# Films with (110) faces: minimum direct gap and electron affinity

The table lists minimum direct gap and electron affinity for 13 films with (110) faces. All values were calculated with TPSS in VASP. Prior to these calculations, all structures had been relaxed with r2SCAN.

| crystal | crystal structure | film | minimum direct gap (eV) | electron affinity (eV) |
|---|---|---|---|---|
| H4BrN(110) | P-43m | 5.6 Å | 4.1 | 1.6 |
| NaI(110) | rock salt | 11.3 Å | 3.5 | 2.1 |
| Na2PtH6(110) | Fm-3m | 10.2 Å | 4.1 | 2.4 |
| ZnSe(110) | zinc blende | 6.0 Å | 2.2 | 3.5 |
| LiInO2(110) | I4_1/amd | 9.2 Å | 1.8 | 3.6 |
| GaAgSe2(110) | I-42d | 8.4 Å | 1.6 | 4.1 |
| Cd2TeSe(110) | Pmn2_1 | 8.0 Å | 1.2 | 4.3 |
| InSb(110) | zinc blende | 7.0 Å | 0.9 | 4.3 |
| ZnO(110) | zinc blende | 6.4 Å | 1.4 | 4.4 |
| AlP(110) | zinc blende | 17.4 Å | 1.6 | 4.5 |
| InN(110) | zinc blende | 8.9 Å | 0.5 | 4.6 |
| ZnF2(110) | rutile | 13.6 Å | 3.4 | 4.8 |
| SnO2(110) | rutile | 10.1 Å | 1.0 | 6.3 |

A tendency is seen: as the electron affinity rises, the minimum direct gap mostly falls. The trend is not followed by ZnF2(110) and Cd2TeSe(110). The electron affinity of ZnF2(110) is larger (4.8 eV, against 4.3 eV for Cd2TeSe(110)), while the minimum direct gap of ZnF2(110), at 3.4 eV, is larger than the 1.2 eV of Cd2TeSe(110).

A further exception is found for AlP(110) and InSb(110): AlP(110) has the larger electron affinity (4.5 eV against 4.3 eV), yet its minimum direct gap is larger than that of InSb(110) (1.6 eV against 0.9 eV). A mean minimum direct gap of 1.1 eV is found for the 3 crystals that contain indium, against 2.4 eV for the rest.